# A computational survey of formation energy and density of states near the Fermi level in crystals that contain iridium

The table below summarises the formation energy and density of states near the Fermi level of 13 crystals that contain iridium. All values were obtained from r2SCAN calculations performed in VASP.

```
crystal,formation energy (eV/atom),DOS within 0.2 eV of the Fermi level (states/eV per atom)
Al3Ir (P6_3/mmc),-0.7631,0.2
Pt3IrSi4 (Pm),-0.7410,0.2
HfVIr6 (Fm-3m),-0.6922,0.5
Al3Ir5 (Cmmm),-0.6586,0.7
Hf2TiIrSi4 (Pm),-0.6095,0.4
Sc4Zn2CuIr (R-3m),-0.5913,0.5
NiPd3Ir2Si3 (Pm),-0.5767,0.5
VIr3 (Cu3Au type),-0.5399,0.5
Ni2Ir2SiGe3 (Pm),-0.4025,0.2
TiIr2Mo5 (P-4m2),-0.2540,0.9
Al4Ir2Ru2Mo (P3m1),-0.2130,0.7
PdIr5 (P-3m1),0.0359,1.0
IrMo (CsCl type),0.3462,1.8
```

In broad terms, the formation energy tends to be higher where the density of states near the Fermi level is higher. One exception is Al3Ir5 relative to Ni2Ir2SiGe3. The density of states near the Fermi level is 0.7 states/eV per atom for Al3Ir5 and 0.2 states/eV per atom for Ni2Ir2SiGe3, but the formation energy of Al3Ir5, -0.6586 eV/atom, is lower than the -0.4025 eV/atom of Ni2Ir2SiGe3. Values of the formation energy range from -0.7631 eV/atom for Al3Ir to 0.3462 eV/atom for IrMo.